The table lists minimum direct gap and effective electron mass for 12 crystals that contain selenium, calculated with PBEsol in VASP.

| crystal | structure | minimum direct gap (eV) | electron mass (mₑ) |
|---|---|---|---|
| Na2SeO3 | P321 | 4.280 | 1.157 |
| Mg5SeS4 | Cm | 2.898 | 0.236 |
| Li2ZrSeO6 | R3 | 2.665 | 0.857 |
| Mg3Zn2Se2S3 | Cm | 2.241 | 0.189 |
| BaNa2SiSe4 | I-42m | 2.171 | 0.435 |
| Mg2Cd2SeS3 | Cm | 1.764 | 0.174 |
| Zn3SeS2 | R3 | 1.731 | 0.148 |
| TiSeS | I2_12_12_1 | 1.427 | 1.319 |
| MgZn2Te2Se | I-4m2 | 1.352 | 0.116 |
| Hg4Te2SeS | Cm | 1.163 | 0.482 |
| ZrZnCu2Se4 | I-42m | 0.781 | 0.592 |
| CaSe | CsCl type | 0.618 | 0.450 |

The effective electron mass ranges from 0.116 mₑ for MgZn2Te2Se to 1.319 mₑ for TiSeS. These entries show no clear dependence of the effective electron mass on the minimum direct gap. The mean effective electron mass is 0.179 mₑ among the 4 crystals that contain magnesium and 0.680 mₑ among the others.